The lattice parameter c, mean nearest-neighbour distance, formation energy and minimum direct gap of crystals of space group P-1 that contain arsenic

Calculations with PBEsol in VASP 6.6.1 gave the lattice parameter c, mean nearest-neighbour distance, formation energy and minimum direct gap of 7 crystals of space group P-1 that contain arsenic. The table below shows the results.

\begin{tabular}{lrrrr}
\hline
crystal & c (Å) & mean nearest-neighbour distance (Å) & formation energy (eV/atom) & minimum direct gap (eV) \\
\hline
PdPtAs4 & 6.15 & 2.4222 & -0.3128 & 0.627 \\
Fe2SbAsS2 & 5.83 & 2.2574 & -0.5317 & 0.646 \\
NaAs3H2O9 & 7.95 & 1.5627 & -1.3235 & 2.803 \\
Ca2MgAs2H4O10 & 7.00 & 1.5579 & -1.9522 & 4.014 \\
VCdAsO6 & 7.14 & 1.8069 & -1.6793 & 1.500 \\
BaCdAs2O7 & 7.74 & 1.8404 & -1.7286 & 2.659 \\
NbAsO4 & 8.05 & 1.8319 & -2.1259 & 2.307 \\
\hline
\end{tabular}

Of the crystals in the table, Ca2MgAs2H4O10 has the largest minimum direct gap, at 4.014 eV. PdPtAs4 has the smallest, at 0.627 eV. The minimum direct gap and the mean nearest-neighbour distance tend to move in opposite directions. A larger minimum direct gap usually goes with a smaller mean nearest-neighbour distance. Compare BaCdAs2O7 and VCdAsO6. The minimum direct gap is 2.659 eV for BaCdAs2O7 and 1.500 eV for VCdAsO6. The mean nearest-neighbour distance is 1.8404 Å for BaCdAs2O7 and 1.8069 Å for VCdAsO6. So BaCdAs2O7 has the larger minimum direct gap but the larger mean nearest-neighbour distance.